Electron affinity, minimum direct gap and ionisation energy of films with (110) faces

The table lists electron affinity, minimum direct gap and ionisation energy for 7 films with (110) faces. All values are calculated with PBEsol in Quantum ESPRESSO. Crystal structures relaxed with LDA before these calculations.

| crystal | crystal structure | film | electron affinity (eV) | minimum direct gap (eV) | ionisation energy (eV) |
|---|---|---|---|---|---|
| In2SbP(110) | – | 9 Å, P at the surface | 4.3 | 0.5 | 4.87 |
| In2SbAs(110) | – | 9 Å, As at the surface | 4.1 | 0.7 | 4.74 |
| InSb(110) | – | 9 Å, Sb at the surface | 3.8 | 0.9 | 4.57 |
| GaN(110) | – | 8 Å, Ga at the surface | 4.1 | 1.7 | 5.74 |
| TiO2(110) | I4_1/amd | 6.6 Å | 4.2 | 2.2 | 6.47 |
| SiO2(110) | C222_1 | 12.9 Å | 4.4 | 2.4 | 6.83 |
| KNaH2(110) | P4/mmm | 12.8 Å | 1.1 | 2.8 | 3.67 |

In this table, electron affinity does not follow minimum direct gap in any clear way. For the 3 crystals that contain indium, the mean minimum direct gap is 0.7 eV, compared with 2.3 eV for the rest.